# Crystals of space group P-6m2: densities of states near the Fermi level

We ran PBEsol calculations in CP2K 2026.2 for 10 crystals of space group P-6m2. The table shows the resulting densities of states near the Fermi level. All calculations start from structures relaxed with rev-vdW-DF2. The column for mean atomic mass comes from the formula alone.

\begin{tabular}{lrr}
\hline
crystal & DOS within 0.2 eV of the Fermi level (states/eV per atom) & mean atomic mass (u) \\
\hline
NbReTe2S2 & 1.02 & 100 \\
NbVTe2Se2 & 0.71 & 93 \\
VReTe2S2 & 0.66 & 93 \\
ReMoSe2S2 & 0.39 & 84 \\
WPCl & 0.67 & 83 \\
ZrReSe2S2 & 0.49 & 83 \\
TiReSe2S2 & 0.57 & 76 \\
WMoP2Cl2 & 0.70 & 69 \\
VWP2Cl2 & 0.73 & 61 \\
TiWP2Cl2 & 0.77 & 61 \\
\hline
\end{tabular}

We see no clear pattern between mean atomic mass and density of states near the Fermi level in this set. 4 crystals in the table contain selenium. Their mean density of states near the Fermi level is 0.54 states/eV per atom, compared with 0.76 states/eV per atom for the remaining ones. Compare ReMoSe2S2 and WPCl. The mean atomic mass is almost equal (84 u and 83 u). The density of states near the Fermi level is clearly different (0.39 states/eV per atom and 0.67 states/eV per atom).